Calculated change in volume per atom and distance to the site's neighbours of point defects in crystals that contain phosphorus

For 10 point defects in crystals that contain phosphorus, the table gives the change in volume per atom and distance to the site's neighbours. These are calculated values, obtained with GFN1-xTB in tblite 0.8.0.

```
crystal,crystal structure,defect,change in volume (%),mean distance to neighbours (Å)
In5As2P3,I-4m2,10% Si,-3.1,2.2628
GaIn6P7,R3m,16.7% Ge,-2.9,2.4325
AlP,I-4m2,"As-doped, −0.8% biaxial strain in the (001) plane, cell of 54 atoms",0.0,2.4470
B6P5N,Cm,6.67% S,0.3,2.0303
Al2Ga3As2P3,Cm,16.7% Mg,0.3,2.4983
GaInP2,R3m,"Si-doped, cell of 28 atoms",0.6,2.5187
InP,rock salt,"Pb-doped, cell of 32 atoms",0.7,2.7443
Ga5As4P,I-4,"Sn-doped, cell of 30 atoms",1.2,2.6878
Al2AsP,Cm,5.56% Cd,1.7,2.6928
In2AsP,Cm,"Pb-doped, cell of 24 atoms",1.8,2.6841
```

Of all entries, Pb-doped InP has the largest distance to the site's neighbours (2.7443 Å) and B6P5N with 6.67% S has the smallest distance to the site's neighbours (2.0303 Å). Crystals with a larger distance to the site's neighbours tend to have a larger change in volume per atom as well, though the trend has exceptions. The trend does not hold for Pb-doped InP compared with Pb-doped In2AsP. Although Pb-doped InP has the larger distance to the site's neighbours, 2.7443 Å against 2.6841 Å, its change in volume per atom of 0.7 % is smaller than the 1.8 % of Pb-doped In2AsP. With a distance to the site's neighbours of 2.4325 Å, GaIn6P7 with 16.7% Ge is close to As-doped AlP at 2.4470 Å. Their changes in volume per atom are not close, though, at −2.9 % and 0.0 %.